# Computed mean nearest-neighbour distance, bulk modulus, formation energy and transverse speed of sound for crystals of space group C2 that contain oxygen

For 11 crystals of space group C2 that contain oxygen, the mean nearest-neighbour distance, bulk modulus, formation energy and transverse speed of sound were obtained from MACE-MPA-0+D3(BJ) calculations in MACE and are collected in the following table.

```
crystal     mean nearest-neighbour distance (Å)  bulk modulus (GPa)  formation energy (eV/atom)  transverse speed of sound (km/s)
Si2SnCO8                                 1.5651                47.0                     -2.0814                             2.973
Ti2CO6                                   1.5782                35.0                     -2.4389                             2.316
Al3AsP2O12                               1.6190                31.8                     -2.6144                             3.261
Si2GeO6                                  1.6430                44.9                     -2.6040                             3.484
Pb2CO6                                   1.7461                75.8                     -1.0657                             1.807
Ge3SnO7                                  1.8284               111.9                     -1.7059                             2.907
ScHf2AlO7                                1.9004               149.2                     -3.5281                             3.315
La4SeSO12                                1.9360               114.2                     -2.8300                             2.673
Mg2Zn3HgO6                               1.9971               115.9                     -1.7781                             2.379
Na2BiSbO4                                2.1510                47.9                     -1.6681                             2.124
K2BiSbO4                                 2.2234                31.5                     -1.6801                             1.923
```

The highest transverse speed of sound in the table is found for Si2GeO6 (3.484 km/s), and the lowest for Pb2CO6 (1.807 km/s). A higher transverse speed of sound is generally accompanied by a lower formation energy, although the trend is not strict. This tendency does not hold for Ge3SnO7 and Ti2CO6. Although Ge3SnO7 has the higher transverse speed of sound of the two (2.907 km/s against 2.316 km/s), its formation energy, -1.7059 eV/atom, is higher than that of Ti2CO6, -2.4389 eV/atom.